For 9 crystals of space group R-3m, formation energy and elastic constant C44 were calculated with MACE at the MACE-MPA-0 level, and the results are collected below.

<table>
<tr><th>crystal</th><th>formation energy (eV/atom)</th><th>C44 (GPa)</th></tr>
<tr><td>Cu3Au3Sn2</td><td>0.0243</td><td>2.47</td></tr>
<tr><td>Zr7Co6</td><td>-0.2236</td><td>23.41</td></tr>
<tr><td>CaAg4Sb2</td><td>-0.2772</td><td>11.16</td></tr>
<tr><td>Ga3AlN4</td><td>-0.3242</td><td>102.85</td></tr>
<tr><td>FeNiSi4</td><td>-0.3531</td><td>33.55</td></tr>
<tr><td>Ag2ICl</td><td>-0.4092</td><td>4.48</td></tr>
<tr><td>Pb7Se5S2</td><td>-0.5655</td><td>32.40</td></tr>
<tr><td>EuZnTe2</td><td>-0.8567</td><td>4.23</td></tr>
<tr><td>NaLi7O4</td><td>-1.5338</td><td>9.03</td></tr>
</table>

No clear connection between elastic constant C44 and formation energy appears in these results. The highest elastic constant C44 in the table belongs to Ga3AlN4, at 102.85 GPa, and the lowest to Cu3Au3Sn2, at 2.47 GPa.